## Table of substitution energy, distance to the site's neighbours and change in volume per atom for point defects in crystals that contain antimony

This table holds calculated values of the substitution energy, distance to the site's neighbours and change in volume per atom for 9 point defects in crystals that contain antimony. All calculations used PBE and were run in VASP 6.6.1.

| crystal | crystal structure | defect | substitution energy (eV) | mean distance to neighbours (Å) | change in volume (%) |
|---|---|---|---|---|---|
| PdSbS | P2_13 | Ge-doped, cell of 24 atoms | 0.1 | 2.53 | -1.63 |
| Al3InSb2AsP | Pmm2 | S-doped, cell of 32 atoms | 0.4 | 2.55 | -0.17 |
| Zr2Rh2BiSb | R3m | Se-doped, cell of 24 atoms | 0.3 | 2.72 | -1.17 |
| Ga3Sb2As | P3m1 | Cd-doped, cell of 24 atoms | 0.7 | 2.73 | 1.15 |
| AlGa3Sb4 | Pm | Ge-doped, cell of 32 atoms | 0.9 | 2.76 | 0.47 |
| GaAlSb2 | Cm | Hg-doped, −1.5% biaxial strain in the (11-20) plane, cell of 32 atoms | 1.0 | 2.77 | 0.32 |
| AlGaInSb3 | P3m1 | Cd-doped, +1% biaxial strain in the (0001) plane, cell of 24 atoms | 0.4 | 2.82 | 0.22 |
| SrCaCu2Sb2 | P-3m1 | Pb-doped, cell of 24 atoms | 1.7 | 2.95 | 4.72 |
| Hf5Sb4 | P6_3/mcm | W-doped, cell of 36 atoms | 2.4 | 3.19 | -0.64 |

At the top of the range in substitution energy sits W-doped Hf5Sb4 with 2.4 eV, and at the bottom Ge-doped PdSbS with 0.1 eV. As a rule, the substitution energy tends to be higher where the distance to the site's neighbours is larger. An example that does not fit is Cd-doped AlGaInSb3, whose distance to the site's neighbours (2.82 Å) is larger than that of Ge-doped AlGa3Sb4 (2.76 Å), although its substitution energy (0.4 eV) is lower than that of Ge-doped AlGa3Sb4 (0.9 eV).

For the defect energies, the defects are taken as neutral and the atoms are exchanged with the pure elements.